# Films with (110) faces, density of states near the Fermi level and mean nearest-neighbour distance

Here are density of states near the Fermi level and mean nearest-neighbour distance for 15 films with (110) faces. All values come from PBEsol calculations run in the unnamed plane-wave code.

| crystal | crystal structure | film | DOS within 0.2 eV of the Fermi level (states/eV per atom) | mean nearest-neighbour distance (Å) |
|---|---|---|---|---|
| IrO2(110) | Pa-3 | 8.6 Å | 0.661 | 1.943 |
| AlIr(110) | CsCl type | 4.2 Å | 0.754 | 2.583 |
| AlCoCu(110) | I4mm | 4.0 Å | 0.932 | 2.368 |
| TiAu(110) | Pmma | 6.1 Å | 1.090 | 2.683 |
| MnAl2Co(110) | P4/mmm | 5.9 Å | 0.889 | 2.437 |
| Cu2Au3Pd5(110) | – | 10 Å, Cu at the surface | 0.819 | 2.669 |
| TiTaAl2Ag4(110) | – | 8 Å, Ta at the surface | 0.648 | 2.668 |
| LaYSe2(110) | – | 8 Å, Y at the surface | 0.612 | 2.871 |
| SrZn2Ag(110) | P4/mmm | 9.7 Å | 0.555 | 2.789 |
| V2AlFe3(110) | P4/mmm | 8.0 Å | 0.804 | 2.347 |
| In2CoNi(110) | P4/mmm | 6.6 Å | 0.779 | 2.621 |
| InAu3Sb2(110) | I4/mmm | 5.6 Å | 0.628 | 2.735 |
| MoAs2(110) | C2/m | 12.1 Å | 0.578 | 2.523 |
| TaNbC2(110) | P4/mmm | 4.5 Å | 0.393 | 2.130 |
| MgNbPt2(110) | P4/mmm | 8.1 Å | 0.771 | 2.747 |

The mean nearest-neighbour distance runs from 1.943 Å for IrO2(110) up to 2.871 Å for LaYSe2(110). Knowing the density of states near the Fermi level here doesn't tell you much about the mean nearest-neighbour distance.